The table lists the change in volume per atom and distance to the site's neighbours of 11 point defects in crystals that contain indium, calculated with PBE+D3(BJ) in GPAW.

\begin{tabular}{lrrrr}
\hline
crystal & crystal structure & defect & change in volume (\%) & mean distance to neighbours (Å) \\
\hline
Al2Ga5InSe8 & P3m1 & 12.5\% Cl & -1.9 & 2.6510 \\
GaIn3Te2Se2 & P3m1 & 8.33\% Si & -1.0 & 2.5750 \\
InSe & P6\_3/mmc & S-doped, cell of 32 atoms & -0.6 & 2.5514 \\
Ga3InTe4 & P3m1 & 6.25\% Cl & -0.4 & 2.6266 \\
In2SeS & P-6m2 & As-doped, cell of 32 atoms & -0.2 & 2.5800 \\
GaIn3TeSe3 & P3m1 & Al-doped, cell of 32 atoms & -0.1 & 2.5413 \\
VInP2Br2 & P-6m2 & 25\% Si & -0.1 & 2.4642 \\
Ga3InTeSe3 & P3m1 & Sn-doped, cell of 32 atoms & 0.2 & 2.7718 \\
Ga2In2TeSe3 & P3m1 & Cl-doped, cell of 32 atoms & 0.3 & 2.7181 \\
GaInS2 & P-3m1 & 6.25\% As & 0.4 & 2.4332 \\
GaInTe2 & P-6m2 & 12.5\% Pb & 1.7 & 2.9288 \\
\hline
\end{tabular}

A comparison of the distance to the site's neighbours with the change in volume per atom revealed no systematic connection for these crystals. The mean change in volume per atom was −0.5 % among the 7 crystals that contain selenium and 0.4 % among those that did not.